Calculated lattice parameter a, maximum zone-centre phonon frequency without LO shift, minimum optical phonon frequency and formation energy for crystals of space group Pm-3m that contain carbon

For 11 crystals of space group Pm-3m that contain carbon, the table gives lattice parameter a, maximum zone-centre phonon frequency without LO shift, minimum optical phonon frequency and formation energy. Everything in it was computed with r2SCAN in VASP.

| crystal | a (Å) | max. phonon at Γ, no LO shift (cm⁻¹) | min. optical phonon at Γ (cm⁻¹) | formation energy (eV/atom) |
|---|---|---|---|---|
| Y3InC | 4.9183 | 345.56 | 100 | −0.744 |
| Lu3InC | 4.7662 | 402.19 | 93 | −0.733 |
| Lu3TlC | 4.7609 | 406.73 | 79 | −0.672 |
| Lu3AlC | 4.7284 | 405.93 | 91 | −0.601 |
| ZrV3C4 | 4.3138 | 794.83 | 165 | −0.521 |
| HfV3C4 | 4.2930 | 801.44 | 171 | −0.590 |
| Ta3AlC | 4.2722 | 694.47 | 125 | −0.151 |
| TaV3C4 | 4.2531 | 745.83 | 190 | −0.579 |
| NbV3C4 | 4.2526 | 716.88 | 211 | −0.554 |
| Ti3AlC | 4.1705 | 694.39 | 220 | −0.692 |
| AlNi3C | 3.7401 | 658.95 | 110 | −0.207 |

The largest lattice parameter a here belongs to Y3InC, at 4.9183 Å. The smallest lattice parameter a belongs to AlNi3C, at 3.7401 Å. Going up in minimum optical phonon frequency, the lattice parameter a mostly goes down: a higher minimum optical phonon frequency tends to come with a smaller lattice parameter a. One exception is HfV3C4 compared with AlNi3C: the minimum optical phonon frequency of HfV3C4 is higher (171 cm⁻¹ against 110 cm⁻¹), but its lattice parameter a is larger, at 4.2930 Å against 3.7401 Å.